**Crystals that contain copper: Fermi velocity, density and mean nearest-neighbour distance**

We calculate the Fermi velocity, density and mean nearest-neighbour distance of 6 crystals that contain copper with PBEsol, running SIESTA, and collect the results in this table. The mean atomic mass column needs only the formula of each crystal, not a calculation.

| crystal | structure | mean Fermi velocity (×10⁵ m/s) | density (g/cm³) | mean atomic mass (u) | mean nearest-neighbour distance (Å) |
|---|---|---|---|---|---|
| AlNiCu2 | Heusler | 8.0 | 7.651 | 53.19 | 2.466 |
| CuS | zinc blende | 5.1 | 4.628 | 47.80 | 2.233 |
| Nb3Cu | Cmmm | 4.3 | 8.834 | 85.57 | 2.688 |
| TiCu2 | P6/mmm | 4.2 | 7.673 | 58.32 | 2.443 |
| CuRu | CsCl type | 3.9 | 11.040 | 82.31 | 2.524 |
| CuPt2 | I4/mmm | 3.5 | 18.220 | 151.24 | 2.627 |

AlNiCu2 has the highest Fermi velocity in the table, at 8.0 ×10⁵ m/s, and CuPt2 has the lowest, at 3.5 ×10⁵ m/s. The Fermi velocity and the density tend to move in opposite directions: a higher Fermi velocity usually comes with a lower density. AlNiCu2 breaks the pattern relative to CuS. Its Fermi velocity is higher (8.0 ×10⁵ m/s against 5.1 ×10⁵ m/s), while its density is higher (7.651 g/cm³ against 4.628 g/cm³).